## Calculated effective electron mass, minimum optical phonon frequency, refractive index and density of crystals of space group P3m1

The effective electron mass, minimum optical phonon frequency, refractive index and density in this table were calculated for 6 crystals of space group P3m1 with r2SCAN. The calculations were run in the unnamed plane-wave code.

```
crystal    electron mass (mₑ)  min. optical phonon at Γ (cm⁻¹)  long-wavelength refractive index  density (g/cm³)
AlGa5N6                  0.21                             80.9                               2.3             5.67
InAlN2                   0.17                            151.2                               2.4             5.45
SiSnC2                   0.40                            175.8                               2.8             5.41
AlAgS2                   0.22                             34.4                               2.6             4.50
AlGa2AsP2                0.37                             69.3                               3.0             3.97
ScAl2N3                  0.87                             78.1                               2.2             3.34
```

ScAl2N3 shows the largest effective electron mass in the table (0.87 mₑ), while the smallest belongs to InAlN2 (0.17 mₑ). Taken as a whole, the table shows a tendency for the effective electron mass to be smaller in crystals whose density is higher. Not every pair follows the pattern. For AlGa5N6 and InAlN2, the densities are 5.67 g/cm³ and 5.45 g/cm³, so AlGa5N6 has the higher density, yet the effective electron masses are 0.21 mₑ and 0.17 mₑ, and the effective electron mass of AlGa5N6 is the larger one.